**Calculated c-axis Drude plasma energy, shear modulus and density of states near the Fermi level of crystals of space group P3m1 that contain nitrogen**

The following 7 crystals of space group P3m1 that contain nitrogen were calculated with PBEsol, using VASP 6.6.1. For each crystal the table shows the c-axis Drude plasma energy, shear modulus and density of states near the Fermi level.

```
crystal,c-axis Drude plasma energy (eV),shear modulus (GPa),DOS within 0.2 eV of the Fermi level (states/eV per atom)
AlWN2,3.888,103.0,0.66
Ta2VCN2,1.214,215.0,0.49
TiMoN,5.119,132.3,0.40
Ti2NbCN2,6.280,195.0,0.38
TiNbN,2.747,112.1,0.32
ZrMoN,4.681,113.9,0.31
HfMoN,4.811,128.2,0.30
```

Ta2VCN2 has the highest shear modulus in the table (215.0 GPa), and AlWN2 the lowest (103.0 GPa). Sorting the table by shear modulus does not bring the c-axis Drude plasma energy into any recognizable order. Down the group, the shear modulus shows no steady trend: TiMoN 132.3 GPa, ZrMoN 113.9 GPa, HfMoN 128.2 GPa.